For this table we calculated the minimum direct gaps of 12 crystals that contain tellurium, using PBE as implemented in Elk. Before these calculations, the crystal structures had been relaxed with PBEsol. No calculation was needed for the mean atomic mass, because it is set by the formula of each crystal.

```
crystal    structure  mean atomic mass (u)  minimum direct gap (eV)
Ge2SnTe3        P3m1                107.80                    0.429
ZnTe        wurtzite                 96.49                    1.357
Cd2TeSe       Pmc2_1                107.85                    0.599
MgTe        wurtzite                 75.95                    2.505
Pb2TeSe         R-3m                155.24                    0.493
MgTe       rock salt                 75.95                    2.325
CaTe       rock salt                 83.84                    2.566
Zn4TeSeS2       Pmm2                 66.53                    1.218
BeTe        wurtzite                 68.31                    2.795
MgZnTe2        P-4m2                 86.22                    1.638
In2Te5          I4/m                123.95                    0.878
Pb2TeSe         P3m1                155.24                    0.896
```

As a rule of thumb for this set, the larger the minimum direct gap, the lower the mean atomic mass, with some exceptions. The trend does not hold for CaTe and Zn4TeSeS2. CaTe has a larger minimum direct gap than Zn4TeSeS2 (2.566 eV and 1.218 eV). Its mean atomic mass of 83.84 u is still higher than the 66.53 u of Zn4TeSeS2. If you split the table, the 4 crystals that contain selenium come to a mean minimum direct gap of 0.801 eV, compared with 1.812 eV for the rest. The minimum direct gap spans from 0.429 eV for Ge2SnTe3 up to 2.795 eV for BeTe.